**Crystals that contain arsenic, effective electron mass and density**

Computed with r2SCAN (VASP): effective electron mass and density for 10 crystals that contain arsenic.

```
crystal       structure  electron mass (mₑ)  density (g/cm³)
TaPbAsO6           P312                0.62            7.580
Ga3In2As5          Imm2                0.03            5.418
GaAsO3              R3m                0.37            5.119
AlGa2As2N         I-4m2                0.08            4.957
Be2SiSnAs4          I-4                0.30            4.682
Al3Ga2InAs5P         Cm                0.11            4.405
Al3GaSb2AsP          Pm                0.35            4.114
Sc2AlGaAs4         Amm2                0.41            3.932
Sr3As2             Immm                0.19            3.389
NaLi2As         Heusler                0.30            2.863
```

The density ranges from 2.863 g/cm³ for NaLi2As to 7.580 g/cm³ for TaPbAsO6. Sorting by the effective electron mass does not sort the density in any clear way.